Calculations with LDA in SIESTA provide the minimum direct gap and maximum zone-centre phonon frequency without LO shift of the 17 crystals that contain titanium shown in the table below. It should be kept in mind that the mean atomic mass is determined by the formula, not by the calculations.

| crystal | mean atomic mass (u) | minimum direct gap (eV) | max. phonon at Γ, no LO shift (cm⁻¹) |
|---|---|---|---|
| BaTiO3 (P4mm) | 47 | 2.05 | 506.35 |
| SrTiO3 (I4/mcm) | 37 | 1.90 | 854.56 |
| TiSnBr6 (Fm-3m) | 81 | 1.29 | 223.41 |
| TiNiGe (half-Heusler) | 60 | 1.41 | 295.63 |
| Ba2TiPbO6 (Fm-3m) | 63 | 1.49 | 757.21 |
| TiIrSb (half-Heusler) | 121 | 1.75 | 229.41 |
| MgTiO3 (I4/mcm) | 24 | 2.25 | 901.57 |
| TiSnCl6 (Fm-3m) | 47 | 1.53 | 354.40 |
| TiSiC2 (P6_3mc) | 25 | 1.15 | 811.70 |
| TiSnF6 (Fm-3m) | 35 | 2.68 | 641.03 |
| TiPdGe (half-Heusler) | 76 | 1.53 | 260.41 |
| KTiCuN2 (P-4m2) | 36 | 1.37 | 559.84 |
| BaTiO3 (R3m) | 47 | 2.28 | 508.82 |
| TiO2 (P4_2/mnm) | 27 | 1.79 | 820.35 |
| SrTiO3 (cubic perovskite) | 37 | 2.18 | 565.01 |
| TiSiO4 (F-43m) | 23 | 4.42 | 1094.83 |
| ZrTiI2N2 (Pmm2) | 70 | 0.24 | 681.79 |

The table shows a broad inverse tendency: where the mean atomic mass is higher, the maximum zone-centre phonon frequency without LO shift is usually lower. Ba2TiPbO6 departs from this trend. Its mean atomic mass is higher than that of KTiCuN2 (63 u against 36 u), yet its maximum zone-centre phonon frequency without LO shift is higher (757.21 cm⁻¹ against 559.84 cm⁻¹). Whether all of these crystals can actually be made is not something calculations of this kind reveal, and several exist only on paper.